The following 8 point defects in crystals that contain tin were calculated with LDA in ABINIT, and the table reports their change in volume per atom and distance to the site's neighbours.

| crystal | crystal structure | defect | change in volume (%) | mean distance to neighbours (Å) |
|---|---|---|---|---|
| GeSn | P3m1 | 25% In, +1% biaxial strain in the (0001) plane | 1.390 | 2.7604 |
| SnC | P6_3mc | 25% N | 0.944 | 2.1665 |
| TiSnS4 | P-3m1 | 25% As | -1.636 | 2.6143 |
| GeSn5N8 | F-43m | 20% Sb | 2.381 | 2.0789 |
| SiSn | P-6m2 | 25% Pb | 2.207 | 2.6755 |
| Ba2TiSnO6 | Fm-3m | 16.7% P | 13.214 | 2.3982 |
| ZrSnS4 | P3m1 | 25% Sb | 4.571 | 3.0259 |
| ZrSnSe3S | P3m1 | 16.7% Sb, +2.4% biaxial strain in the (0001) plane | -0.515 | 3.0137 |

The distances to the site's neighbours and changes in volume per atom listed here do not follow each other in any evident way. Among the crystals listed, ZrSnS4 with 25% Sb has the largest distance to the site's neighbours, at 3.0259 Å, while GeSn5N8 with 20% Sb has the smallest, at 2.0789 Å.